Crystals of space group I4/mmm that contain gold: lattice parameter a and Fermi velocity

So what's in the table: 17 crystals of space group I4/mmm that contain gold, with lattice parameter a and Fermi velocity for each, worked out using PBEsol in VASP.

| crystal | a (Å) | mean Fermi velocity (×10⁵ m/s) |
|---|---|---|
| AuPt2 | 2.8003 | 3.615 |
| CuAu2 | 2.8542 | 10.322 |
| BeAu2 | 2.9097 | 11.064 |
| Zr2Au | 3.2653 | 4.321 |
| Zn2Au | 3.2992 | 11.958 |
| GaAu2 | 3.3611 | 10.357 |
| MgAu2 | 3.4096 | 11.138 |
| TiAu2 | 3.4133 | 2.049 |
| ScAu2 | 3.5080 | 5.759 |
| InAu2 | 3.6383 | 11.053 |
| Au2Sn | 3.7004 | 11.413 |
| Cu3Au | 3.7185 | 10.294 |
| AuPt3 | 3.9658 | 3.186 |
| Al3Au | 4.0141 | 12.236 |
| Au3Pd | 4.0620 | 9.147 |
| Au3Pt | 4.1142 | 8.738 |
| InCuAu2 | 4.1731 | 13.240 |

The highest Fermi velocity in the table belongs to InCuAu2, at 13.240 ×10⁵ m/s, and the lowest to TiAu2, at 2.049 ×10⁵ m/s. If you try to line up lattice parameter a against Fermi velocity here, no pattern really shows up. Averaged over the 3 crystals that contain platinum, Fermi velocity comes to 5.180 ×10⁵ m/s. For all the others it's 9.597 ×10⁵ m/s.